Density of states near the Fermi level and work function of films with (010) faces

The density of states near the Fermi level and work function of 15 films with (010) faces are shown below. They were computed with CP2K 2026.2 at the rev-vdW-DF2 level. The crystal structures had been relaxed with PBEsol before these calculations.

\begin{tabular}{lrrrr}
\hline
crystal & crystal structure & film & DOS within 0.2 eV of the Fermi level (states/eV per atom) & work function (eV) \\
\hline
HfTiN(010) & Cmmm & 11.2 Å & 0.83 & 3.7 \\
TiSiGe(010) & Fdd2 & 4.3 Å & 0.75 & 4.4 \\
NbTe2(010) & C2/m & 5.4 Å & 0.70 & 5.3 \\
Nb10Bi6As9P5(010) & – & 8 Å, Bi at the surface & 0.51 & 4.4 \\
NbWSi2Ge2(010) & Cm & 9.8 Å & 0.51 & 4.7 \\
ZrPtSi2(010) & Pmn2\_1 & 11.5 Å & 0.47 & 3.9 \\
HfSi(010) & Pnma & 7.5 Å & 0.46 & 3.8 \\
CuAuSn2(010) & Pnnm & 10.9 Å & 0.43 & 4.5 \\
PdSi(010) & Pnma & 5.2 Å & 0.40 & 4.7 \\
PdPtSi2(010) & P2\_1/m & 5.3 Å & 0.39 & 4.9 \\
PtTeSe(010) & Cm & 3.9 Å & 0.36 & 4.6 \\
BaScGa8(010) & C2/m & 9.2 Å & 0.34 & 4.0 \\
CuAg2Sn(010) & P2\_1/m & 6.9 Å & 0.32 & 4.6 \\
Si4GeC(010) & Imm2 & 7.2 Å & 0.22 & 4.9 \\
HfTiRuN3(010) & Imm2 & 6.2 Å & 0.16 & 3.6 \\
\hline
\end{tabular}

Knowing the density of states near the Fermi level of a crystal in this table says little about its work function. Averaged over the 3 crystals that contain hafnium, the work function is 3.7 eV. Averaged over the others, it is 4.6 eV. The smallest work function is found for HfTiRuN3(010), with 3.6 eV. The largest is found for NbTe2(010), with 5.3 eV.